# Table of density of states at the Fermi level and density of states near the Fermi level for a set of crystals of two elements

For this screening we calculated the density of states at the Fermi level and density of states near the Fermi level of 6 crystals of two elements using PBE as implemented in VASP, and the results are collected in the table.

| crystal | structure | DOS at the Fermi level (states/eV per atom) | DOS within 0.2 eV of the Fermi level (states/eV per atom) |
|---|---|---|---|
| TiN | rock salt | 0.43 | 0.43 |
| InSi | rock salt | 0.51 | 0.50 |
| Al4Ni3 | C2/m | 0.52 | 0.51 |
| CoAg | R-3m | 0.95 | 0.99 |
| ZrV2 | cubic Laves | 2.06 | 2.06 |
| TiV | Cmmm | 2.16 | 2.08 |

The highest density of states near the Fermi level belongs to TiV and the lowest density of states near the Fermi level to TiN, with 2.08 states/eV per atom and 0.43 states/eV per atom respectively. Ordering the table by density of states at the Fermi level gives exactly the same sequence as ordering it by density of states near the Fermi level.